Survey of work function and mean nearest-neighbour distance across films with (10-10) faces that contain oxygen

The table below lists the work function and mean nearest-neighbour distance of 10 films with (10-10) faces that contain oxygen, calculated with PBEsol in Quantum ESPRESSO 7.5.

```
crystal            crystal structure                     film  work function (eV)  mean nearest-neighbour distance (Å)
Ti2O(10-10)                CdI2 type                   12.8 Å                3.69                               2.0638
Mg3Zn2CdO6(10-10)                  –  10 Å, Cd at the surface                5.23                               2.0620
Mg3Zn2CuO6(10-10)                  –  10 Å, Cu at the surface                5.91                               1.9962
GaAgO2(10-10)                   R-3m                    4.3 Å                5.56                               1.9675
Ti2CO(10-10)                    R-3m                    5.2 Å                4.07                               1.9517
Mn2NiO3(10-10)                 P-3m1                    5.3 Å                4.58                               1.9310
CuScO2(10-10)                   R-3m                    4.6 Å                4.38                               1.8770
MgNi2O3(10-10)                 P-3m1                    5.1 Å                4.77                               1.8703
InCuO2(10-10)                   R-3m                    4.8 Å                5.41                               1.8699
CuRhO2(10-10)                   R-3m                    5.3 Å                5.03                               1.8403
```

Of all entries, Mg3Zn2CuO6(10-10) has the largest work function and Ti2O(10-10) the smallest work function, at 5.91 eV and 3.69 eV respectively. The data do not indicate a systematic dependence of the mean nearest-neighbour distance on the work function. Of the crystals in the table, 3 contain magnesium. Their work function averages 5.30 eV, against 4.67 eV for the others.